## Calculated substitution energy and change in volume per atom of point defects in crystals that contain silicon

Calculated with PBE in CP2K 2026.2, the substitution energy and change in volume per atom of 9 point defects in crystals that contain silicon are collected in the table below.

| crystal | crystal structure | defect | substitution energy (eV) | change in volume (%) |
|---|---|---|---|---|
| SiGe2Sn | P3m1 | Al-doped, cell of 36 atoms | -0.349 | 0.27 |
| Si5Ge | P3m1 | Al-doped, cell of 36 atoms | 0.650 | 0.35 |
| Si2Ge5Sn | P3m1 | Sb-doped, cell of 32 atoms | 0.420 | 0.43 |
| Si5Sn | Fmm2 | Ge-doped, cell of 36 atoms | 0.003 | 0.43 |
| Si | I-43m | Ga-doped, cell of 46 atoms | 1.189 | 0.48 |
| Si2Ge | P3m1 | Ga-doped, cell of 24 atoms | 0.333 | 0.71 |
| SiGe | P-3m1 | Pb-doped, cell of 32 atoms | 1.321 | 2.28 |
| Si4Ge3Sn | P3m1 | Sb-doped, cell of 32 atoms | 0.586 | 2.31 |
| Si3Ge3N8 | P-6 | S-doped, cell of 28 atoms | 4.237 | 6.52 |

At the top of the substitution energy range sits S-doped Si3Ge3N8 with 4.237 eV. At the bottom is Al-doped SiGe2Sn with -0.349 eV. Where change in volume per atom is larger, substitution energy is usually higher too.

Compare Ga-doped Si2Ge with Al-doped Si5Ge. The change in volume per atom of Ga-doped Si2Ge is larger (0.71 % against 0.35 %), yet its substitution energy (0.333 eV) is lower than that of Al-doped Si5Ge (0.650 eV). Sb-doped Si4Ge3Sn and Ga-doped Si form a further exception. Sb-doped Si4Ge3Sn has the larger change in volume per atom (2.31 % against 0.48 %), yet its substitution energy (0.586 eV) is lower than that of Ga-doped Si (1.189 eV). All defects are taken as neutral. Their energies refer to atoms exchanged with the pure elements.